All the values in the table below come from calculations, not measurements: PBEsol in the unnamed plane-wave code was used to work out the distance to the site's neighbours and maximum gap near the Fermi level of 15 point defects in crystals that contain sulfur.

```
crystal        crystal structure                                                             defect  mean distance to neighbours (Å)  max. gap near the Fermi level (eV)
CuCSN                        R3m                                                             25% Cd                            2.267                               1.149
CuInS2                     I-42d                                          W-doped, cell of 40 atoms                            2.291                               0.293
InPS4                         C2                   25% As, +0.75% biaxial strain in the (100) plane                            2.309                               0.648
Cu2SiS3                   Cmc2_1                                         Se-doped, cell of 36 atoms                            2.346                               1.161
PtS                     P4_2/mmc                                         Li-doped, cell of 32 atoms                            2.359                               0.658
Mg2Zn2BeS5                   R3m                                         Cl-doped, cell of 40 atoms                            2.454                               2.477
Mg2Zn3S5                     R3m                                         Se-doped, cell of 30 atoms                            2.475                               2.230
ZnCu2GeS4                  I-42m                                         Cd-doped, cell of 40 atoms                            2.504                               0.400
Cu2ZnSnS4                 Pmn2_1                                         Cl-doped, cell of 32 atoms                            2.559                               0.631
Zn3HgS4                       Pm  Sb-doped, +2% biaxial strain in the (010) plane, cell of 32 atoms                            2.572                               0.724
MgZnCd2S4                     Pm                  6.25% Cl, −1.2% biaxial strain in the (001) plane                            2.737                               1.498
AlGa2In3Se3S3                  –                                  Te-doped, sheet, cell of 36 atoms                            2.769                               1.142
Ge3TeSeS                    P3m1                                         Bi-doped, cell of 24 atoms                            2.770                               0.250
MgPb5Se4S2                  C2/m                                         Sb-doped, cell of 48 atoms                            2.906                               0.526
In6TeSe3S2                     –                                   I-doped, sheet, cell of 36 atoms                            2.991                               1.494
```

Knowing the maximum gap near the Fermi level of a crystal in this table tells us little about its distance to the site's neighbours. Averaged over the 4 crystals that contain selenium, the distance to the site's neighbours is 2.859 Å, compared with 2.443 Å for the remaining crystals.